For 13 films that contain oxygen, band gap and ionisation energy were calculated with PBEsol+U using SIESTA. The results are tabulated below. The calculations use structures relaxed with PBEsol.

| crystal | crystal structure | film | band gap (eV) | ionisation energy (eV) |
|---|---|---|---|---|
| AlCuO2(100) | Pna2_1 | 13.0 Å | 1.1 | 5.3 |
| MgTi2O5(001) | Cmcm | 5.0 Å | 3.2 | 5.7 |
| TiSnO4(100) | Pmn2_1 | 4.6 Å | 1.7 | 5.9 |
| TiSiO4(100) | Cmmm | 12.5 Å | 1.6 | 7.7 |
| ScInCu2O4(010) | C2/m | 6.5 Å | 1.1 | 4.8 |
| Li2MnO2(0001) | P-3m1 | 5.2 Å | 1.7 | 2.5 |
| BaSrTiSnO6(100) | I-4 | 11.3 Å | 2.4 | 5.9 |
| Cu2O(111) | Pn-3m | 7.3 Å | 0.9 | 5.2 |
| TiO2(001) | Pnma | 13.5 Å | 3.1 | 6.2 |
| ZrTiO4(010) | P2/c | 5.1 Å | 3.9 | 7.9 |
| TiGe2O6(001) | C2 | 17.3 Å | 3.9 | 8.0 |
| AlInCu2O4(11-20) | P-3m1 | 7.7 Å | 0.6 | 4.8 |
| HfTiO4(100) | Pmn2_1 | 3.9 Å | 4.5 | 7.5 |

The ionisation energy ranges from 2.5 eV for Li2MnO2(0001) to 8.0 eV for TiGe2O6(001). Crystals with a higher ionisation energy mostly have a larger band gap. One exception is TiSiO4(100) compared with MgTi2O5(001): its ionisation energy is higher (7.7 eV against 5.7 eV), but its band gap is smaller (1.6 eV against 3.2 eV). Averaged over the 8 crystals that contain titanium, the ionisation energy is 6.9 eV. For the rest it is 4.5 eV.